For 10 crystals that contain tungsten, we calculated densities of states near the Fermi level with r2SCAN+rVV10 as implemented in VASP, and the results are collected below. For the structures, we relied on a prior relaxation with PBEsol. The formula alone gives the mean atomic mass, so that column does not depend on the calculations.

```
crystal	mean atomic mass (u)	DOS within 0.2 eV of the Fermi level (states/eV per atom)
WSiC2 (R3m)	59.0	0.389
Ti2V2WC5 (R-3m)	44.2	0.317
VWSi4 (Cmmm)	57.9	0.305
ZrTi2WC4 (R-3m)	52.4	0.241
TiW (Cmmm)	115.9	1.272
VW2CN2 (Amm2)	76.4	0.330
W4Mo (C2/m)	166.3	0.423
Ta4W3 (R3m)	182.2	0.847
W3Mo4 (R3m)	133.6	0.705
WSbP (Cmc2_1)	112.2	0.197
```

As a rule, crystals with a higher mean atomic mass here also have a higher density of states near the Fermi level, though not every pair follows it. The tendency does not hold for WSbP and Ti2V2WC5. The mean atomic mass is 112.2 u for WSbP and 44.2 u for Ti2V2WC5, while the density of states near the Fermi level is 0.197 states/eV per atom and 0.317 states/eV per atom respectively, so the density of states near the Fermi level of WSbP is lower. Looking at the density of states near the Fermi level, TiW sits at the top with 1.272 states/eV per atom, while WSbP is at the bottom with 0.197 states/eV per atom. Among the crystals that contain carbon, 4 in number, the mean density of states near the Fermi level is 0.319 states/eV per atom. For the other crystals it is 0.625 states/eV per atom.

A word of caution: some of these crystals exist only on paper. Calculations of this kind don't show whether all of them can be made.